This memo reports the density of states near the Fermi level and work function of 12 films that contain aluminium. All values were calculated with LDA using SIESTA 5.4.2. The geometries were taken from an earlier relaxation with PBEsol.

| crystal | crystal structure | film | DOS within 0.2 eV of the Fermi level (states/eV per atom) | work function (eV) |
|---|---|---|---|---|
| AlNiCu(110) | I4mm | 8.2 Å | 0.47 | 4.92 |
| YMnAl(100) | P4/nmm | 10.5 Å | 1.05 | 3.41 |
| TiTaAl3Co(010) | Amm2 | 3.8 Å | 0.78 | 3.81 |
| AlCu(11-20) | R-3m | 5.5 Å | 0.41 | 4.00 |
| AlCo2Rh(110) | Pmmm | 6.3 Å | 1.34 | 4.95 |
| MnAlGe(001) | P4/nmm | 5.8 Å | 0.55 | 4.60 |
| Al2CoIr(110) | Heusler | 12.4 Å | 0.41 | 5.02 |
| Al3Ir(010) | C2/m | 7.3 Å | 0.43 | 4.33 |
| MgAl2Cu(001) | Cmcm | 14.2 Å | 0.35 | 4.21 |
| Ti2Al3B10(10-11) | – | 10 Å, Ti at the surface | 0.42 | 4.41 |
| VAl3(100) | I4/mmm | 5.6 Å | 0.70 | 4.34 |
| Al2CoCu(110) | P4/mmm | 6.1 Å | 0.58 | 4.76 |

No clear relation between work function and density of states near the Fermi level is apparent in this table. The density of states near the Fermi level ranges from 0.35 states/eV per atom for MgAl2Cu(001) to 1.34 states/eV per atom for AlCo2Rh(110). AlNiCu(110) and AlCo2Rh(110) have almost equal work functions, 4.92 eV and 4.95 eV. Their densities of states near the Fermi level, however, are clearly different: 0.47 states/eV per atom and 1.34 states/eV per atom.